## Mean nearest-neighbour distance and isotopically pure lattice thermal conductivity at 300 K of crystals that contain sulfur

I calculated the mean nearest-neighbour distance and isotopically pure lattice thermal conductivity at 300 K of 6 crystals that contain sulfur with PET-OMAD-S, running UPET, and set out the values in the table below. The column of mean atomic masses stands apart from the others: its values follow from the composition alone.

```json
[
  {"crystal": "Li2S", "structure": "antifluorite", "mean atomic mass (u)": 15, "mean nearest-neighbour distance (Å)": 2.447, "lattice thermal conductivity at 300 K, single isotopes (W/(m K))": 12},
  {"crystal": "ZnAl2S4", "structure": "spinel", "mean atomic mass (u)": 35, "mean nearest-neighbour distance (Å)": 2.342, "lattice thermal conductivity at 300 K, single isotopes (W/(m K))": 13},
  {"crystal": "Mg2CdS3", "structure": "I-4m2", "mean atomic mass (u)": 43, "mean nearest-neighbour distance (Å)": 2.459, "lattice thermal conductivity at 300 K, single isotopes (W/(m K))": 9},
  {"crystal": "Be2TeS", "structure": "P-4m2", "mean atomic mass (u)": 44, "mean nearest-neighbour distance (Å)": 2.220, "lattice thermal conductivity at 300 K, single isotopes (W/(m K))": 67},
  {"crystal": "Zn2CdSeS2", "structure": "Cmc2_1", "mean atomic mass (u)": 64, "mean nearest-neighbour distance (Å)": 2.376, "lattice thermal conductivity at 300 K, single isotopes (W/(m K))": 8},
  {"crystal": "RbLuS2", "structure": "R-3m", "mean atomic mass (u)": 81, "mean nearest-neighbour distance (Å)": 2.841, "lattice thermal conductivity at 300 K, single isotopes (W/(m K))": 3}
]
```

On the whole, crystals with a larger mean nearest-neighbour distance have a lower isotopically pure lattice thermal conductivity at 300 K, although there are exceptions. A counterexample: Li2S (mean nearest-neighbour distance 2.447 Å, isotopically pure lattice thermal conductivity at 300 K 12 W/(m K)) and Zn2CdSeS2 (mean nearest-neighbour distance 2.376 Å, isotopically pure lattice thermal conductivity at 300 K 8 W/(m K)). The mean nearest-neighbour distance of Li2S is larger, yet its isotopically pure lattice thermal conductivity at 300 K is higher. The mean nearest-neighbour distance ranges from 2.220 Å for Be2TeS to 2.841 Å for RbLuS2.